Calculated values of densities of states near the Fermi level: crystals that contain gallium

The table lists the densities of states near the Fermi level of 8 crystals that contain gallium, calculated with optB88-vdW in SIESTA. The geometries come from an earlier relaxation with PBEsol. The mean atomic mass is not a calculated result but follows directly from the formula.

| crystal | structure | mean atomic mass (u) | DOS within 0.2 eV of the Fermi level (states/eV per atom) |
|---|---|---|---|
| Y2GaBP4 | Pm | 47.78 | 0.136 |
| GaIn3Bi4 | I-42m | 156.26 | 0.274 |
| Ga2IrRu | Heusler | 108.18 | 0.295 |
| Ta3Ga2 | P4/mbm | 136.46 | 0.334 |
| LiGa2Ir | Heusler | 84.65 | 0.395 |
| Ga2CuIr | Heusler | 98.80 | 0.398 |
| SrGa2 | P6/mmm | 75.69 | 0.435 |
| LaGa2 | P6/mmm | 92.79 | 0.554 |

Knowing the mean atomic mass of a crystal in this set gives little indication of its density of states near the Fermi level. The highest density of states near the Fermi level here belongs to LaGa2 (0.554 states/eV per atom), and the lowest to Y2GaBP4 (0.136 states/eV per atom).